Results for crystals of space group Cmmm: density of states near the Fermi level, density and mean nearest-neighbour distance

This table holds calculated density of states near the Fermi level, density and mean nearest-neighbour distance for 10 crystals of space group Cmmm. The method was AM05, run in VASP. The mean atomic mass was worked out from the formula. The calculations did not produce it.

```
crystal   DOS within 0.2 eV of the Fermi level (states/eV per atom)  density (g/cm³)  mean nearest-neighbour distance (Å)  mean atomic mass (u)
Ag3Au                                                          0.28           12.958                               2.8645                   130
TaNb3W4                                                        0.66           15.099                               2.7316                   149
Al3Cu                                                          0.35            4.083                               2.7232                    36
TiAl2                                                          0.44            3.624                               2.7121                    34
TaMo3                                                          0.46           12.331                               2.7001                   117
TiMo3                                                          0.87            9.105                               2.6859                    84
Al2Mo                                                          0.72            5.576                               2.6110                    50
FeCo2Sn3                                                       1.07            8.883                               2.5909                    88
FeNi2Sn3                                                       0.61            8.818                               2.5566                    88
Hf3TiC4                                                        0.14           11.271                               2.2476                    79
```

Crystals with a higher mean atomic mass mostly have a higher density as well. FeNi2Sn3 is an exception. Its mean atomic mass is higher than that of Hf3TiC4, 88 u against 79 u. Yet its density is lower, 8.818 g/cm³ against 11.271 g/cm³.

The heavier atoms belong to FeNi2Sn3. So does the lower density. More room per atom explains this: 16.6 Å³ for FeNi2Sn3, 11.6 Å³ for Hf3TiC4. Density equals mean atomic mass over volume per atom. TaNb3W4 has the highest density in the table, at 15.099 g/cm³. TiAl2 has the lowest, at 3.624 g/cm³. Split the table in two. The 3 crystals that contain aluminium average 4.428 g/cm³ in density. The others average 11.209 g/cm³.